For 6 oxygen interstitials, the maximum shift of a host atom, maximum gap near the Fermi level and defect formation energy given below were calculated with PBEsol in VASP 6.6.1.

| crystal | crystal structure | defect | max. shift of a host atom (Å) | max. gap near the Fermi level (eV) | defect formation energy (eV) |
|---|---|---|---|---|---|
| Al4AsP3 | I-42m | O interstitial, −0.5% biaxial strain in the (001) plane, cell of 41 atoms | 0.44 | 1.446 | -1.99 |
| Ga2CuAgSe4 | I-4 | O interstitial, cell of 33 atoms | 0.55 | 0.263 | -0.46 |
| AlBN2 | P3m1 | O interstitial, −1.6% biaxial strain in the (0001) plane, cell of 37 atoms | 0.61 | 3.956 | -0.14 |
| SnSiO4 | Cmmm | O interstitial, cell of 25 atoms | 0.71 | 2.235 | 1.70 |
| RhF3 | R-3c | O interstitial, cell of 33 atoms | 1.11 | 0.781 | 2.02 |
| AlGaIn2O6 | R3 | O interstitial, cell of 41 atoms | 0.57 | 1.990 | 2.11 |

The defect formation energy ranges from -1.99 eV for the O interstitial in Al4AsP3 to 2.11 eV for the O interstitial in AlGaIn2O6. Crystals with a higher defect formation energy tend to have a larger maximum shift of a host atom as well. The O interstitial in AlGaIn2O6 is an exception: its defect formation energy is higher than that of the O interstitial in SnSiO4 (2.11 eV against 1.70 eV), yet its maximum shift of a host atom is smaller (0.57 Å against 0.71 Å). Energies are for neutral defects, with the pure elements as the source and sink of exchanged atoms.